For 7 sheets that contain bromine, VASP calculations at the r2SCAN+D3(BJ) level give the layer spacing, effective electron mass and minimum direct gap shown below.

```
crystal	form	layer spacing (Å)	electron mass (mₑ)	minimum direct gap (eV)
NbSeSBr2	2 layers	6.4890	1.0	1.36
AuBr	4 layers	6.3223	0.7	1.94
Bi2BrClO2	2 layers	7.9267	0.3	3.29
InBr3	2 layers	6.3831	0.5	3.42
ZrHf2TiBr4N4	2 layers	8.6097	0.4	1.49
BiBr3	2 layers	6.4647	0.5	3.27
ZrBrN	3 layers	8.7220	0.3	2.23
```

A larger effective electron mass tends to go with a smaller layer spacing. Compare NbSeSBr2 with InBr3. With 1.0 mₑ, NbSeSBr2 has the larger effective electron mass (against 0.5 mₑ), yet its layer spacing of 6.4890 Å is larger than the 6.3831 Å of InBr3.